Computed maximum atomic spin moment, lattice parameter a, band gap on the k-point mesh and formation energy for crystals of space group P4_2/m

I calculated the maximum atomic spin moment, lattice parameter a, band gap on the k-point mesh and formation energy of 6 crystals of space group P4_2/m with PBE+U in VASP, and the table below lists the results. Gaps under 0.1 eV are given as zero.

```
crystal   max. spin moment of an atom (μB)  a (Å)  gap on the k-point mesh (eV)  formation energy (eV/atom)
Rb2V4O9                               1.07  5.789                          2.35                       -2.46
YFeF6                                 4.45  4.913                          3.68                       -3.51
Cs2Cr4O9                              2.13  5.877                          0.93                       -1.96
K2Cr4O9                               2.13  5.780                          0.95                       -1.93
K2Mn4O9                               3.01  5.803                          0.40                       -1.62
Cs2V4O9                               1.07  5.853                          2.37                       -2.48
```

I get the lowest formation energy for YFeF6 (-3.51 eV/atom) and the highest formation energy for K2Mn4O9 (-1.62 eV/atom). On the whole the formation energy falls as the band gap on the k-point mesh rises, with some exceptions. I note K2Cr4O9 as an exception. Against Cs2Cr4O9, it has the larger band gap on the k-point mesh (0.95 eV against 0.93 eV), while its formation energy is higher (-1.93 eV/atom against -1.96 eV/atom).